The table below collects the volume per atom and net spin moment per atom for 9 crystals of space group Fmmm that contain oxygen, computed with PBE+U in VASP 6.6.1. Keep in mind that the mean atomic mass is not an output of the calculations, because the formula fixes it.

```
crystal       volume per atom (Å³)  net moment per atom (μB)  mean atomic mass (u)
Sr4Gd2Pt6O13                  16.1                     0.561                  81.7
Ba2Fe3AgO6                    15.7                     0.000                  53.8
Cr3CuAgO7                     11.1                     0.500                  36.6
Ba2CrRhO5                     15.5                     0.104                  56.6
Ba4Y2Co6O13                   14.6                     0.000                  51.5
Ba2VRuO6                      12.9                     0.000                  52.3
V4Mn2O13                      13.3                     0.421                  27.5
Sr4Sc2Co2O9                   15.3                     0.000                  41.3
Ba2LaFe3O7                    14.9                     0.077                  53.3
```

Knowing the net spin moment per atom of one of these crystals wouldn't let us guess its mean atomic mass with any confidence. Here the calculations say nothing about whether each crystal can be made. Some of them exist only on paper.